Each row is one of 11 crystals that contain oxygen. The columns give formation energy, band gap and volume per atom. Every value was calculated with optB86b-vdW, using VASP 6.6.1.

```
crystal           formation energy (eV/atom)  band gap (eV)  volume per atom (Å³)
SiGePb2O8 (Cmm2)                     -1.5815            0.0                11.459
TcO2 (I4_1/amd)                      -1.3471            0.0                12.378
Y3ScO (Pm-3m)                        -1.2368            0.0                22.475
Y3AlO (Pm-3m)                        -1.5113            0.0                20.741
Ge2As2O (Cmc2_1)                     -0.3937            0.4                21.040
ZrSiO4 (R-3m)                        -2.6504            1.5                 9.512
Mg2ZnO3 (P-6m2)                      -2.4529            1.9                11.284
Zr2SiGeO8 (Cmm2)                     -2.8726            2.5                10.789
Al3Ga3WO12 (R3)                      -2.4953            3.0                 9.676
SrMg2O3 (Immm)                       -2.9184            3.4                12.305
ZrHfO4 (P-4m2)                       -3.7274            4.3                11.136
```

The volume per atom and the formation energy tend to rise together. Crystals with a larger volume per atom mostly have a higher formation energy. SrMg2O3 and Al3Ga3WO12 form an exception. SrMg2O3 has a larger volume per atom (12.305 Å³ against 9.676 Å³). Its formation energy is lower all the same (-2.9184 eV/atom against -2.4953 eV/atom). Mean volume per atom: 10.479 Å³ for the 3 crystals that contain zirconium, 15.170 Å³ for all others. No crystal here exceeds Y3ScO in volume per atom, at 22.475 Å³. None falls below ZrSiO4, at 9.512 Å³.